### Table of volume per atom and density: crystals of space group Pm that contain silicon

Below are calculated values of the volume per atom and density for 8 crystals of space group Pm that contain silicon. The method throughout was PBEsol, run in the unnamed plane-wave code.

```
crystal      volume per atom (Å³)  density (g/cm³)
PdIr3Si4                    14.22           11.614
HfTiIr2Si4                  14.50           10.349
Ni2Pd2SiGe3                 14.23            8.408
NiPd3Si3Ge                  14.21            7.814
Ni3PdSi2Ge2                 13.18            7.624
Ti4Ni3PdSi4                 13.22            6.138
Zr2Si3GeN8                  12.74            4.203
Si7Pb                       21.91            3.825
```

Density and volume per atom do not appear to be connected in any clear way across these crystals. Density is the mean atomic mass divided by the volume per atom. With mass in u and volume in Å³, multiplying by 1.6605 gives g/cm³. Volume per atom runs from 12.74 Å³ for Zr2Si3GeN8 up to 21.91 Å³ for Si7Pb.